Poisson's ratio and transverse speed of sound of crystals that contain phosphorus

The table below lists the Poisson's ratio and transverse speed of sound of 6 crystals that contain phosphorus, calculated with BLYP in VASP 6.6.1. The mean atomic mass is not a calculated result. It follows directly from the formula.

```json
[
  {"crystal": "InP", "structure": "wurtzite", "Poisson's ratio": 0.25, "mean atomic mass (u)": 73, "transverse speed of sound (km/s)": 2.6},
  {"crystal": "AlP", "structure": "wurtzite", "Poisson's ratio": 0.23, "mean atomic mass (u)": 29, "transverse speed of sound (km/s)": 4.7},
  {"crystal": "GaP", "structure": "wurtzite", "Poisson's ratio": 0.20, "mean atomic mass (u)": 50, "transverse speed of sound (km/s)": 3.6},
  {"crystal": "Li2Zn2AsP", "structure": "P-4m2", "Poisson's ratio": 0.19, "mean atomic mass (u)": 42, "transverse speed of sound (km/s)": 3.2},
  {"crystal": "LiZnP", "structure": "half-Heusler", "Poisson's ratio": 0.18, "mean atomic mass (u)": 34, "transverse speed of sound (km/s)": 3.6},
  {"crystal": "BP", "structure": "wurtzite", "Poisson's ratio": 0.10, "mean atomic mass (u)": 21, "transverse speed of sound (km/s)": 7.5}
]
```

There is a clear tendency in the table. Crystals whose mean atomic mass is higher usually have a Poisson's ratio that is higher. AlP and Li2Zn2AsP break the rule: Li2Zn2AsP has a higher mean atomic mass (42 u against 29 u) and still a lower Poisson's ratio (0.19 against 0.23). Compare BP 0.10, AlP 0.23, GaP 0.20, InP 0.25: one element moves down its group, yet the Poisson's ratio changes direction along the way. Start with the extremes: the Poisson's ratio is highest for InP, at 0.25, and lowest for BP, at 0.10.